Each row gives the maximum zone-centre phonon frequency without LO shift and shear modulus of one of 7 crystals that contain nickel, as calculated with PET-OMat-S in UPET.

| crystal | max. phonon at Γ, no LO shift (cm⁻¹) | shear modulus (GPa) |
|---|---|---|
| CoNi2Cu2 (I4/mmm) | 273.7 | 69.7 |
| MnNi7 (Cmmm) | 282.9 | 88.8 |
| Zn2Ni3Sn2 (C2/m) | 238.8 | 27.2 |
| Mn2NiAuSb2 (R3m) | 222.7 | 28.6 |
| CoNi2Cu6Pt3 (Pmm2) | 255.2 | 66.5 |
| Co4NiRuGe4 (P4/mmm) | 256.1 | 28.2 |
| Ni2CuSn (Ama2) | 241.8 | 51.1 |

On the whole, sorting by shear modulus also sorts by maximum zone-centre phonon frequency without LO shift, with some departures. Ni2CuSn and Co4NiRuGe4 do not fit. The shear modulus is higher for Ni2CuSn (51.1 GPa against 28.2 GPa), while the maximum zone-centre phonon frequency without LO shift of Ni2CuSn is lower (241.8 cm⁻¹ against 256.1 cm⁻¹). Of all entries, MnNi7 has the highest shear modulus, at 88.8 GPa, and Zn2Ni3Sn2 the lowest, at 27.2 GPa. Some of these crystals exist only on paper. Calculations of this kind cannot tell which ones can be made.